For 10 crystals of space group Cmmm, the minimum optical phonon frequency and volume per atom were computed at the PET-MAD-S 1.6 level with UPET. The results are collected in the table.

| crystal | min. optical phonon at Γ (cm⁻¹) | volume per atom (Å³) |
|---|---|---|
| TiGeO4 | 118 | 9.88 |
| Ca3BeF8 | -294 | 12.19 |
| V5Al | 145 | 13.66 |
| NaAsF4 | -316 | 14.07 |
| W2TeO9 | -249 | 14.79 |
| Ta2VW3 | 51 | 16.17 |
| GaIn3S4 | -146 | 21.89 |
| Na6ICl5 | 47 | 24.06 |
| InTl2Cl3 | -39 | 28.09 |
| SnBrCl | -34 | 34.06 |

For these crystals, the minimum optical phonon frequency cannot be judged from the volume per atom, as no clear trend is seen. Among the crystals listed, V5Al has the highest minimum optical phonon frequency, at 145 cm⁻¹, and NaAsF4 the lowest, at -316 cm⁻¹. In the table of phonon frequencies, a negative value is used to denote an imaginary frequency, and such a frequency indicates that the structure is not stable in this form.